This table contains calculated maximum shift of a host atom and outward shift of the neighbours for 11 point defects in crystals that contain manganese. Method: SevenNet-0. Code: SevenNet.

| crystal | crystal structure | defect | max. shift of a host atom (Å) | mean outward shift of neighbours (Å) |
|---|---|---|---|---|
| LiMnAs | P4/nmm | Li-on-As antisite, cell of 24 atoms | 0.11 | −0.02 |
| Mn3Co2Ni7 | P2/m | Ni vacancy (site 4 of 5), cell of 23 atoms | 0.12 | −0.01 |
| MnNi3 | Cu3Au type | Ni vacancy, cell of 31 atoms | 0.07 | −0.01 |
| Mn2NiAuSb2 | R3m | Mn vacancy (4-fold site), cell of 23 atoms | 0.03 | 0.00 |
| Ti8Mn4Be3Os | Pm-3m | Be-on-Mn antisite (site 1 of 2), cell of 32 atoms | 0.06 | 0.05 |
| MnSnO4 | P2/m | O vacancy (3-fold site), cell of 23 atoms | 0.26 | 0.07 |
| MnCrO4 | Cmmm | Cr vacancy, cell of 23 atoms | 0.17 | 0.11 |
| Na4Li2MnCl8 | I4/mmm | Na-on-Li antisite, cell of 30 atoms | 0.14 | 0.11 |
| Mn3NiF8 | P2/m | F vacancy (site 3 of 4), cell of 23 atoms | 0.15 | 0.11 |
| MgMnO3 | R-3 | Mg-on-Mn antisite, cell of 40 atoms | 0.15 | 0.12 |
| Ba3Mn2O8 | R-3m | O vacancy (5-fold site), cell of 25 atoms | 0.82 | 0.82 |

The maximum shift of a host atom is largest for the O vacancy in Ba3Mn2O8 and smallest for the Mn vacancy in Mn2NiAuSb2, at 0.82 Å and 0.03 Å respectively. The table shows a broad positive relation between maximum shift of a host atom and outward shift of the neighbours: a larger maximum shift of a host atom usually accompanies a larger outward shift of the neighbours. An exception is the Li-on-As antisite in LiMnAs: its maximum shift of a host atom is larger than that of the Mn vacancy in Mn2NiAuSb2 (0.11 Å against 0.03 Å), yet its outward shift of the neighbours is smaller (−0.02 Å against 0.00 Å). Within the table, the 4 crystals that contain oxygen show a mean maximum shift of a host atom of 0.35 Å, compared with 0.10 Å for those that do not.